The following table summarises the band gap, formation energy and density obtained so far for 10 crystals that contain tellurium. Every value comes from a calculation with PW91, run in SIESTA 5.4.2.

| crystal | band gap (eV) | formation energy (eV/atom) | density (g/cm³) |
|---|---|---|---|
| AuBiTeSe (R3m) | 0.000 | -0.062 | 9.41 |
| Pt2Te3Se (Pm) | 0.000 | -0.273 | 9.29 |
| TlBiTe2 (R-3m) | 0.455 | -0.330 | 7.67 |
| Fe2TeSe (P-3m1) | 0.000 | 0.087 | 7.16 |
| KBiTe2 (R-3m) | 1.098 | -0.676 | 5.52 |
| Ba4GeTe4Se (R3m) | 0.848 | -1.558 | 5.17 |
| MgCd2Te3 (P3m1) | 1.086 | -0.537 | 4.98 |
| Sr4GeTe4Se (R3m) | 1.059 | -1.536 | 4.89 |
| Mg3Cd2TeS4 (R3m) | 0.421 | -1.065 | 3.48 |
| Mg3TeSeS (P3m1) | 1.485 | -1.199 | 3.03 |

Of all the entries, AuBiTeSe shows the highest density, namely 9.41 g/cm³, and Mg3TeSeS the lowest, namely 3.03 g/cm³. As the density becomes higher, the formation energy generally becomes higher as well, though a few crystals may depart from this pattern. The comparison between Ba4GeTe4Se and Mg3Cd2TeS4 runs the other way. Although the density of Ba4GeTe4Se is higher, at 5.17 g/cm³ against 3.48 g/cm³, its formation energy is lower, at -1.558 eV/atom against -1.065 eV/atom. Pt2Te3Se and Fe2TeSe form a further exception: Pt2Te3Se has the higher density of the two (9.29 g/cm³ against 7.16 g/cm³), yet its formation energy of -0.273 eV/atom is lower than the 0.087 eV/atom of Fe2TeSe. On average, the density is 3.83 g/cm³ among the 3 crystals that contain magnesium, compared with 7.02 g/cm³ among the rest of the table. The formation energy of MgCd2Te3 and of Sr4GeTe4Se differs clearly (-0.537 eV/atom and -1.536 eV/atom) even though their density is nearly identical (4.98 g/cm³ and 4.89 g/cm³).

Since PW91 typically overestimates volumes slightly, the densities it gives are slightly lower than measured.